### Computed Drude plasma energy, product of resistivity and mean free path and Fermi velocity of crystals of the CsCl type

Tabulated are calculated Drude plasma energy, product of resistivity and mean free path and Fermi velocity (LDA, FLEUR) for 9 crystals of the CsCl type. All crystal structures had been relaxed with PBEsol prior to these calculations.

| crystal | Drude plasma energy (eV) | resistivity × mean free path (×10⁻¹⁶ Ω m²) | mean Fermi velocity (×10⁵ m/s) |
|---|---|---|---|
| CaPd | 4.7 | 16.823 | 6.291 |
| InPd | 7.8 | 8.704 | 9.626 |
| BaZn | 5.1 | 12.864 | 6.343 |
| TaMo | 8.2 | 6.593 | 8.193 |
| ScRu | 7.5 | 6.261 | 5.329 |
| LaZn | 5.1 | 10.763 | 4.279 |
| TiMo | 8.7 | 3.656 | 4.255 |
| NbMo | 8.6 | 6.173 | 8.597 |
| MgAg | 8.5 | 9.077 | 12.744 |

No clear trend links the Drude plasma energy to the Fermi velocity for these crystals. Similar Drude plasma energy (8.7 eV for TiMo, 8.6 eV for NbMo) does not imply similar Fermi velocity here: 4.255 ×10⁵ m/s against 8.597 ×10⁵ m/s.